# Calculated minimum direct gaps of crystals of space group P-3m1

We calculate minimum direct gaps for 6 crystals of space group P-3m1 with HSE06+D3(BJ)-ATM, using the unnamed code, and list them below. All structures were relaxed with PBEsol before these calculations. The calculations do not produce the mean atomic mass. The formula determines it.

| crystal | mean atomic mass (u) | minimum direct gap (eV) |
|---|---|---|
| La2TeS2 | 94 | 2.98 |
| Y2InN3 | 56 | 3.06 |
| GaInCu2O4 | 47 | 2.98 |
| Sc2InN3 | 41 | 3.39 |
| ScGaCu2O4 | 38 | 3.63 |
| AlGaCu2O4 | 36 | 3.90 |

The mean minimum direct gap is 3.14 eV for the 3 crystals that contain indium and 3.50 eV for all others. Across the table, mean atomic masses and minimum direct gaps mostly move in opposite directions. Exceptions exist, among them Y2InN3 and GaInCu2O4. The mean atomic mass of Y2InN3 is higher (56 u versus 47 u), while its minimum direct gap is larger (3.06 eV versus 2.98 eV).